**Computed net spin moment per atom and mean nearest-neighbour distance for a set of films that contain nickel**

What follows is a table of net spin moment per atom and mean nearest-neighbour distance for 7 films that contain nickel, computed with VASP 6.6.1 at the PBE level.

```
crystal         crystal structure                     film  net moment per atom (μB)  mean nearest-neighbour distance (Å)
Fe2Co2Ni(001)                C2/m                   10.9 Å                      1.90                                 2.46
FeCoNi(11-20)                P3m1                    6.0 Å                      1.72                                 2.39
FeNi(101)                  P4/mmm                    8.2 Å                      1.69                                 2.48
FeCoNiO3(001)                   –  13 Å, Co at the surface                      1.46                                 2.08
Fe2Ni9Pt(0001)              P-3m1                    6.2 Å                      1.05                                 2.52
NiPt(110)                       –   8 Å, Pt at the surface                      0.51                                 2.59
Ni2Pd3Pt5(101)                  –  11 Å, Ni at the surface                      0.43                                 2.68
```

The mean nearest-neighbour distance ranges from 2.08 Å for FeCoNiO3(001) up to 2.68 Å for Ni2Pd3Pt5(101). Looking at the mean nearest-neighbour distance and the net spin moment per atom side by side, one tends to fall as the other rises: a larger mean nearest-neighbour distance mostly comes with a smaller net spin moment per atom. Set against FeCoNiO3(001), Fe2Co2Ni(001) breaks the pattern: with 2.46 Å its mean nearest-neighbour distance is larger than the 2.08 Å of FeCoNiO3(001), but with 1.90 μB its net spin moment per atom is larger than the 1.46 μB of FeCoNiO3(001).